Results for crystals that contain germanium: maximum zone-centre phonon frequency without LO shift and minimum optical phonon frequency

Below are the maximum zone-centre phonon frequency without LO shift and minimum optical phonon frequency of 9 crystals that contain germanium, all calculated with MACE-MPA-0+D3(BJ) using MACE 0.3.16.

| crystal | max. phonon at Γ, no LO shift (cm⁻¹) | min. optical phonon at Γ (cm⁻¹) |
|---|---|---|
| CaCu2GeTe4 (I-4) | 200.71 | 22 |
| GePTe3 (R-3) | 262.01 | 54 |
| TiZn2GeO6 (R3) | 677.98 | 132 |
| ZrGeO4 (P4/nbm) | 747.70 | 142 |
| Zr3GeO8 (Cmmm) | 755.61 | 64 |
| Ge2SnN4 (P2_1/m) | 798.46 | 75 |
| Mg2SiGeN4 (I-4) | 802.97 | 255 |
| Ti2GeO6 (C222) | 936.42 | −68 |
| Cs2Ag2SiGeO6 (C2) | 958.36 | 38 |

There is no clear trend linking the minimum optical phonon frequency to the maximum zone-centre phonon frequency without LO shift in these results. The mean maximum zone-centre phonon frequency without LO shift is 815.21 cm⁻¹ for the 5 crystals that contain oxygen and 516.04 cm⁻¹ for all other crystals in the table.

Negative values in the table below stand for imaginary frequencies. Where one appears, the structure is not stable in the form given.